### How crystals that contain iron compare: net spin moment per atom and degree of spin polarisation near the Fermi level

We calculated the net spin moment per atom and degree of spin polarisation near the Fermi level of 8 crystals that contain iron. The method was LDA, and the program was VASP. The results fill the table below. Before these calculations, the structures had been relaxed with PBE.

| crystal | structure | net moment per atom (μB) | degree of spin polarisation (%) |
|---|---|---|---|
| FeCoB2 | I-4m2 | 0.382 | 44.98 |
| FeCoNi2B2 | Fmm2 | 0.419 | 33.71 |
| MnFeB | Fmmm | 0.501 | 34.65 |
| FeCO3 | R-3c | 0.800 | 100.00 |
| FeCoB | Fmmm | 0.867 | 25.12 |
| Mn3Fe5 | Im-3m | 1.659 | 51.59 |
| MnFe2Co | P2/m | 1.860 | 19.43 |
| Fe2CoPt | Immm | 1.897 | 67.36 |

The net spin moment per atom ranges from 0.382 μB for FeCoB2 up to 1.897 μB for Fe2CoPt. Does the net spin moment per atom follow the degree of spin polarisation near the Fermi level here? Not in any clear way. 4 crystals in the table contain boron. Their mean net spin moment per atom is 0.542 μB. For the rest, it is 1.554 μB.